# Computed Poisson's ratio and elastic constant C12 of selected crystals that contain silicon

This table holds calculated Poisson's ratio and elastic constant C12 for 7 crystals that contain silicon. The calculations were done in UPET 0.3.1 at the PET-OMAD-S level.

\begin{tabular}{lrrr}
\hline
crystal & structure & Poisson's ratio & C12 (GPa) \\
\hline
ZrPd4Si & P-6 & 0.3983 & 167 \\
Ta3SiC2 & P6\_3/mmc & 0.3005 & 145 \\
Hf3Si5C8 & P-4 & 0.3407 & 138 \\
VSi2 & P6\_222 & 0.1898 & 58 \\
Si7Sn & R3m & 0.2844 & 51 \\
SrCu2Si2 & I4/mmm & 0.2192 & 31 \\
SiGeO4 & I-4 & 0.1134 & -17 \\
\hline
\end{tabular}

- Of the crystals in the table, ZrPd4Si has the highest elastic constant C12 (167 GPa) and SiGeO4 the lowest (-17 GPa).
- Crystals with a higher Poisson's ratio mostly have a higher elastic constant C12 as well.
- Compare Hf3Si5C8 with Ta3SiC2. The Poisson's ratio of Hf3Si5C8 is higher (0.3407 against 0.3005), while its elastic constant C12 is lower (138 GPa against 145 GPa), contrary to the tendency.